# Films with (11-20) faces: mean nearest-neighbour distance, density of states near the Fermi level and work function

This table gives mean nearest-neighbour distance, density of states near the Fermi level and work function for 11 films with (11-20) faces, all values calculated with LDA in CP2K.

```
crystal         crystal structure                    film  mean nearest-neighbour distance (Å)  DOS within 0.2 eV of the Fermi level (states/eV per atom)  work function (eV)
Y(11-20)                      hcp                   9.0 Å                               3.3744                                                      1.861               3.231
LaHg2(11-20)                    –  8 Å, Hg at the surface                               3.0421                                                      0.928               4.107
La2Ni2I(11-20)              P-6m2                   6.1 Å                               2.7287                                                      1.019               3.330
Al(11-20)                     hcp                   9.9 Å                               2.7210                                                      0.474               4.112
LaNi2Si(11-20)               R-3m                   4.0 Å                               2.4101                                                      1.029               3.991
Al3CoCu(11-20)               P3m1                   6.1 Å                               2.3771                                                      0.528               4.797
NiGe(11-20)                  R-3m                   7.0 Å                               2.3677                                                      0.616               4.619
Ni2AsP(11-20)               P-6m2                   7.0 Å                               2.2308                                                      0.597               5.160
CoSi2(11-20)            CdI2 type                   4.2 Å                               2.2294                                                      0.954               4.797
MoC(11-20)                WC type                   5.8 Å                               2.0718                                                      0.568               4.675
SiGe2C(11-20)                P3m1                   7.1 Å                               2.0190                                                      0.083               4.541
```

The mean nearest-neighbour distance broadly runs against the work function: crystals whose work function is larger mostly have a smaller mean nearest-neighbour distance. Al3CoCu(11-20) departs from this: its work function is larger than that of SiGe2C(11-20) (4.797 eV against 4.541 eV), yet its mean nearest-neighbour distance is larger (2.3771 Å against 2.0190 Å).

The tendency likewise fails for Ni2AsP(11-20) and MoC(11-20), since Ni2AsP(11-20) combines the larger work function, 5.160 eV against 4.675 eV, with a larger mean nearest-neighbour distance, 2.2308 Å against 2.0718 Å. Crystals that contain lanthanum, 3 in number, average a work function of 3.809 eV, the others 4.492 eV. Ni2AsP(11-20) has the largest work function in the table, at 5.160 eV, and Y(11-20) the smallest, at 3.231 eV.